# Band gaps, calculated for crystals that contain oxygen

Using PBE in CP2K, the band gaps were calculated for 16 crystals that contain oxygen, and the results are tabulated below. The geometries used were relaxed with r2SCAN in advance. Mean atomic masses are given for reference and follow from the formulae.

| crystal | structure | mean atomic mass (u) | band gap (eV) |
|---|---|---|---|
| Sc2AsPO8 | I-4m2 | 26.98 | 4.1 |
| BaCa3Nb2Al2O12 | I4mm | 34.47 | 1.0 |
| CdCO3 | Pnma | 34.48 | 2.8 |
| CdSiO3 | Cm | 37.70 | 0.0 |
| Sc4TeSeO4 | Cmmm | 45.04 | 0.6 |
| SrRuO3 | Pnma | 47.34 | 0.0 |
| Sr2TaAlO6 | P4/mmm | 47.92 | 1.1 |
| Zr3Hf2O10 | C2/m | 52.71 | 3.6 |
| KNb2BiO6 | Fm-3m | 52.99 | 0.0 |
| ZrHf2NbO8 | P-4m2 | 55.76 | 0.0 |
| HfSnO4 | I4_1/amd | 60.20 | 2.7 |
| BaSrHfSnO6 | I-4 | 61.81 | 4.1 |
| Ba2NbBiO6 | Amm2 | 67.25 | 0.7 |
| Ba2TaSbO6 | P4/mmm | 67.34 | 0.0 |
| KHf2BiO6 | P4/mmm | 70.11 | 2.2 |
| InAgO | P4_222 | 79.56 | 0.0 |

The data show no evident relation between the band gap and the mean atomic mass. Splitting the table, the 5 crystals that contain hafnium give a mean band gap of 2.5 eV, and the rest give 0.9 eV.